# Calculated lattice parameter a, shear modulus, elastic constant C13 and longitudinal speed of sound for crystals of space group P-42m that contain nitrogen

This table holds calculated lattice parameter a, shear modulus, elastic constant C13 and longitudinal speed of sound for 6 crystals of space group P-42m that contain nitrogen. The calculations used PBEsol and were run in Quantum ESPRESSO 7.5.

\begin{tabular}{lrrrr}
\hline
crystal & a (Å) & shear modulus (GPa) & C13 (GPa) & longitudinal speed of sound (km/s) \\
\hline
AlGa2BN4 & 4.253 & 140.0 & 167.8 & 9.046 \\
Al2InBN4 & 4.373 & 117.5 & 155.0 & 8.746 \\
ScAl2GaN4 & 4.510 & 76.8 & 152.2 & 8.393 \\
ScAlGa2N4 & 4.579 & 74.2 & 143.7 & 7.663 \\
ScAl2InN4 & 4.587 & 68.9 & 141.1 & 7.609 \\
YAl2GaN4 & 4.602 & 58.4 & 139.2 & 7.355 \\
\hline
\end{tabular}

The lattice parameter a is largest for YAl2GaN4 (4.602 Å) and smallest for AlGa2BN4 (4.253 Å). Sorted by longitudinal speed of sound, the crystals stand in exactly the reverse order of their sorting by lattice parameter a, without exception. The mean lattice parameter a is 4.559 Å for the 3 crystals that contain scandium and 4.409 Å for all other crystals in the table.